10 crystals that contain oxygen. Columns: band gaps. Values calculated with RPBE, run in GPAW. Crystal structures were relaxed with PBE before these calculations. The mean atomic mass column comes from the formula, not from the calculations.

| crystal | structure | band gap (eV) | mean atomic mass (u) |
|---|---|---|---|
| ZrHf3O8 | I-42m | 4.5 | 63 |
| Ba2ZrSnO6 | P4/mmm | 2.0 | 58 |
| WO3 | P6/mmm | 0.6 | 58 |
| CdCoO2 | P4/mmm | 0.0 | 51 |
| TaFeGe2O6 | Fm-3m | 0.0 | 48 |
| HfSiSnO6 | P2 | 3.5 | 47 |
| LaLuAl2O6 | P4/mmm | 3.3 | 46 |
| WMo2TeO12 | I4mm | 1.1 | 43 |
| Si3SnO8 | C2 | 3.5 | 28 |
| TiSiO4 | F-43m | 4.0 | 23 |

Mean atomic mass versus band gap: no discernible pattern. The 3 crystals that contain silicon average 3.7 eV in band gap. The others average 1.6 eV.